For 8 point defects in crystals that contain sulfur the table gives maximum gap near the Fermi level and maximum atomic spin moment. The numbers were calculated with PBEsol, run in VASP 6.6.1.

```
crystal    crystal structure                                                                      defect  max. gap near the Fermi level (eV)  max. spin moment of an atom (μB)
Rb3InS3                 C2/m                                                In vacancy, cell of 27 atoms                                2.03                              0.24
GaS                        –                                           As-doped, sheet, cell of 36 atoms                                1.81                              0.21
BaLaAlS4              P2_1/m                                                  Gd-doped, cell of 28 atoms                                1.30                              6.78
MgCu2SiS4             Pmn2_1                                                  Sb-doped, cell of 32 atoms                                1.18                              0.13
WMoS4                      –                                                             16.7% In, sheet                                0.78                              0.21
CrAgS2                   R3m  S-on-Ag antisite, −2% biaxial strain in the (0001) plane, cell of 28 atoms                                0.44                              2.74
PtS                 P4_2/mmc         Pt vacancy, −1% biaxial strain in the (001) plane, cell of 31 atoms                                0.41                              0.01
K2MnS2                  Ibam                                                                      25% Br                                0.31                              3.83
```

Sorting by maximum gap near the Fermi level does not put the maximum atomic spin moment in any recognisable order. The largest maximum gap near the Fermi level belongs to the In vacancy in Rb3InS3, at 2.03 eV, and the smallest maximum gap near the Fermi level to K2MnS2 with 25% Br, at 0.31 eV.